**Films with (110) faces: calculated band gap and electron affinity**

Using GPAW, I obtained the band gap and electron affinity of 10 films with (110) faces at the MS2 level. These calculated values are listed in the table. I took the crystal structures from earlier relaxations performed with PBEsol.

<table>
<tr><th>crystal</th><th>crystal structure</th><th>film</th><th>band gap (eV)</th><th>electron affinity (eV)</th></tr>
<tr><td>GaN(110)</td><td>zinc blende</td><td>6.4 Å</td><td>1.8</td><td>4.102</td></tr>
<tr><td>GaP(110)</td><td>zinc blende</td><td>15.4 Å</td><td>1.3</td><td>4.253</td></tr>
<tr><td>Cs2SiF6(110)</td><td>Fm-3m</td><td>6.3 Å</td><td>7.0</td><td>1.049</td></tr>
<tr><td>GaCuSe2(110)</td><td>I-42d</td><td>4.0 Å</td><td>2.1</td><td>3.548</td></tr>
<tr><td>GaAs(110)</td><td>zinc blende</td><td>10.0 Å</td><td>0.9</td><td>4.256</td></tr>
<tr><td>LiAgCl2(110)</td><td>P4/mmm</td><td>5.3 Å</td><td>2.0</td><td>3.400</td></tr>
<tr><td>ZnSe(110)</td><td>zinc blende</td><td>17.9 Å</td><td>2.0</td><td>3.832</td></tr>
<tr><td>CsCl(110)</td><td>rock salt</td><td>7.3 Å</td><td>4.5</td><td>0.982</td></tr>
<tr><td>KNaLi2Te2(110)</td><td>Pmma</td><td>9.3 Å</td><td>2.5</td><td>1.880</td></tr>
<tr><td>CsLi2Cl3(110)</td><td>Cmcm</td><td>21.9 Å</td><td>6.1</td><td>1.076</td></tr>
</table>

In this set, the electron affinity is largest for GaAs(110) and smallest for CsCl(110), at 4.256 eV and 0.982 eV respectively. On the whole, the electron affinity falls as the band gap rises: where the band gap is larger, the electron affinity is mostly smaller. An exception is Cs2SiF6(110): its band gap of 7.0 eV is larger than that of CsCl(110) (4.5 eV), but its electron affinity is larger, 1.049 eV compared with 0.982 eV. Splitting the table, the 3 crystals that contain caesium average 1.036 eV in electron affinity, while the others average 3.610 eV.